Calculations with HSE06 in VASP were carried out for 11 crystals of two elements. The table gives the resulting band gap and net spin moment per atom. Structural relaxation was carried out separately, with r2SCAN, before the present calculations. The column for mean atomic mass requires no calculation of the kind described above. It is determined by the formula.

```
crystal   structure  band gap (eV)  net moment per atom (μB)  mean atomic mass (u)
FeF2         rutile           3.76                     0.000                  31.3
NiF2       P4_2/mnm           5.99                     0.000                  32.2
VF3            R-3c           2.62                     0.500                  27.0
V2S5           C2/c           1.00                     0.571                  37.5
MoO2         rutile           0.00                     0.667                  42.6
RuMo      CsCl type           0.00                     0.725                  98.5
CrF3           R-3c           4.56                     0.750                  27.2
MnB2         P6/mmm           0.00                     1.110                  25.5
MnAg3    Cu3Au type           0.00                     1.192                  94.6
MnPt3    Cu3Au type           0.00                     1.268                 160.0
GaFe3    Cu3Au type           0.00                     1.984                  59.3
```

For the 4 entries that contain fluorine, the net spin moment per atom averages 0.312 μB. The remaining entries average 1.074 μB. On the whole, the band gap is smaller where the net spin moment per atom is larger, though the tendency is not strict. The tendency does not hold for CrF3 and V2S5. Although the net spin moment per atom of CrF3 is larger (0.750 μB, compared with 0.571 μB), its band gap of 4.56 eV is larger than the 1.00 eV of V2S5.